Volume per atom and density of states near the Fermi level across crystals that contain arsenic

Here are volume per atom and density of states near the Fermi level for 11 crystals that contain arsenic. None of these are measured. They were calculated with PBEsol in VASP.

```
crystal            volume per atom (Å³)  DOS within 0.2 eV of the Fermi level (states/eV per atom)
LiCoAs (P4/nmm)                  13.775                                                       0.73
CaCu4As2 (R-3m)                  15.513                                                       0.22
ZrHfAsC (P3m1)                   15.792                                                       0.66
Ti4AsC (I-4m2)                   16.151                                                       0.92
TaWAs2 (Pmm2)                    16.489                                                       0.41
Hf3Ru3BiAsP (P-6)                16.659                                                       0.45
LaAsP2 (C2/m)                    20.596                                                       0.38
BaPd2AsP (P4mm)                  20.782                                                       0.39
Na4NiPdAs4 (C2/m)                21.267                                                       0.18
MgSi2GeAs4 (I-4)                 23.084                                                       0.24
SrHg2As2 (P-3m1)                 25.477                                                       0.08
```

Ti4AsC has the highest density of states near the Fermi level, at 0.92 states/eV per atom. SrHg2As2 has the lowest, at 0.08 states/eV per atom. Volume per atom and density of states near the Fermi level tend to move in opposite directions. Where the volume per atom is larger, the density of states near the Fermi level is usually lower. Compare Hf3Ru3BiAsP with CaCu4As2. Hf3Ru3BiAsP has the larger volume per atom: 16.659 Å³ against 15.513 Å³. Its density of states near the Fermi level is higher, though: 0.45 states/eV per atom against 0.22 states/eV per atom. CaCu4As2 and ZrHfAsC have nearly the same volume per atom: 15.513 Å³ and 15.792 Å³. Their density of states near the Fermi level differs clearly: 0.22 states/eV per atom against 0.66 states/eV per atom.

A caveat: calculations of this kind cannot tell us if every crystal here can be made. Some are known only on paper.